# Computed data for crystals of four elements: band gaps

We calculated the band gaps of 10 crystals of four elements with r2SCAN+D3(BJ) in VASP. The table collects the results. The calculations use structures previously relaxed with PBE. The column of mean atomic mass comes from the formula, not from the calculations.

```
crystal,structure,band gap (eV),mean atomic mass (u)
Bi3SbTe5Se,Cm,0.6,146.57
In3SbTe5Se,Cm,0.0,118.32
AlGa2InSb4,P-4m2,0.2,96.04
GaInSbP,P3m1,0.0,84.32
AlGa6InAs8,Pm,0.5,72.47
LaSn2PbO6,R32,0.0,67.95
Zn5CdSe3S3,P3m1,1.6,64.37
CsKTeCl6,F-43m,2.9,56.92
Mg2ZnCd3O6,C2/m,1.1,45.60
MgCdGe2O6,R3,2.9,37.80
```

The crystals with a higher mean atomic mass mostly have a smaller band gap. Compared with LaSn2PbO6, Bi3SbTe5Se has the higher mean atomic mass (146.57 u against 67.95 u), yet its band gap is larger, at 0.6 eV against 0.0 eV. The 4 crystals that contain indium have a mean band gap of 0.2 eV, the others one of 1.5 eV.